Calculations with WC in FLEUR MaX-R8.1 give the Fermi velocity and density of states near the Fermi level of the 14 crystals of two elements listed below. The crystal structures had been relaxed with PBEsol before these calculations. Mean atomic masses are given by the formula of each crystal and are not results of the calculations.

| crystal | structure | mean Fermi velocity (×10⁵ m/s) | mean atomic mass (u) | DOS within 0.2 eV of the Fermi level (states/eV per atom) |
|---|---|---|---|---|
| CoSi2 | I4/mmm | 5.893 | 38.37 | 0.350 |
| ZnCu2 | I4/mmm | 10.408 | 64.16 | 0.297 |
| Ga2Cu | P4/mmm | 10.821 | 67.66 | 0.333 |
| NiSe | zinc blende | 5.463 | 68.83 | 0.970 |
| CoSe | NiAs type | 3.239 | 68.95 | 0.927 |
| TiNb | Cmmm | 3.718 | 70.39 | 1.655 |
| YCu | CsCl type | 5.843 | 76.23 | 0.580 |
| ZrCu | R-3m | 3.967 | 77.39 | 1.046 |
| EuO | rock salt | 0.992 | 83.98 | 1.396 |
| InAg3 | Cu3Au type | 12.448 | 109.61 | 0.291 |
| CuW | CsCl type | 4.010 | 123.69 | 1.077 |
| Ag3Hg | Cu3Au type | 12.281 | 131.05 | 0.265 |
| PtRh | I4_1/amd | 3.819 | 149.00 | 1.671 |
| AgPt | I4_1/amd | 3.277 | 151.48 | 0.720 |

The highest Fermi velocity belongs to InAg3 (12.448 ×10⁵ m/s), the lowest Fermi velocity to EuO (0.992 ×10⁵ m/s). There is a tendency for the Fermi velocity to be lower in crystals whose density of states near the Fermi level is higher.

The tendency does not hold for CuW and AgPt. The density of states near the Fermi level of CuW is higher (1.077 states/eV per atom against 0.720 states/eV per atom), but its Fermi velocity is higher (4.010 ×10⁵ m/s against 3.277 ×10⁵ m/s). Among the 3 crystals that contain silver, the mean Fermi velocity is 9.335 ×10⁵ m/s. The other crystals give a mean of 5.288 ×10⁵ m/s.